Results for point defects in crystals that contain oxygen: change in volume per atom and distance to the site's neighbours

The change in volume per atom and distance to the site's neighbours of 18 point defects in crystals that contain oxygen were computed with CHGNet 0.3.0+D3(BJ). The chgnet package was used for all runs, and the table shows the results.

| crystal | crystal structure | defect | change in volume (%) | mean distance to neighbours (Å) |
|---|---|---|---|---|
| AlInO3 | R32 | Zn-doped, cell of 40 atoms | -1.271 | 2.1948 |
| AlGaO3 | R32 | Si-doped, cell of 40 atoms | -0.219 | 1.8387 |
| Ba5SrO6 | C2/m | K-doped, cell of 24 atoms | -0.172 | 2.8626 |
| ScAl2InO6 | R3 | Zn-doped, cell of 40 atoms | -0.034 | 2.1504 |
| Gd2SeO2 | P-3m1 | 8.33% F | 0.034 | 2.4135 |
| ZrTiPb2O6 | I4mm | 8.33% F | 0.053 | 2.1850 |
| Ba4Ta2O9 | P6_3/m | Nb-doped, cell of 30 atoms | 0.172 | 1.9082 |
| Y2O3 | R-3c | Hg-doped, cell of 30 atoms | 0.182 | 2.3939 |
| KNbO3 | Pm | Hf-doped, +2.25% biaxial strain in the (001) plane, cell of 30 atoms | 0.576 | 2.0810 |
| Gd2SO2 | P-3m1 | 8.33% N | 0.854 | 2.2799 |
| Sr3Ti2O7 | I4/mmm | Sc-doped, cell of 48 atoms | 1.367 | 2.0587 |
| LiInO2 | P4/nmm | 25% Mn, +1.5% biaxial strain in the (001) plane | 2.308 | 2.0458 |
| Ta3VO10 | Amm2 | 10% N | 2.440 | 1.9596 |
| MgZn2O3 | R3 | Sn-doped, cell of 24 atoms | 3.393 | 2.3054 |
| HfSO | P2_13 | Cl-doped, cell of 24 atoms | 4.797 | 2.4358 |
| Ga3InO6 | Cm | 16.7% Pb | 6.130 | 2.1588 |
| Ba2LaNbO6 | C2/m | 16.7% Cl | 10.255 | 2.7133 |
| Al2O3 | R-3c | 16.7% P | 19.858 | 2.2799 |

The largest change in volume per atom belongs to Al2O3 with 16.7% P, at 19.858 %. The smallest belongs to Zn-doped AlInO3, at -1.271 %. In this table, the change in volume per atom and the distance to the site's neighbours show no clear relation.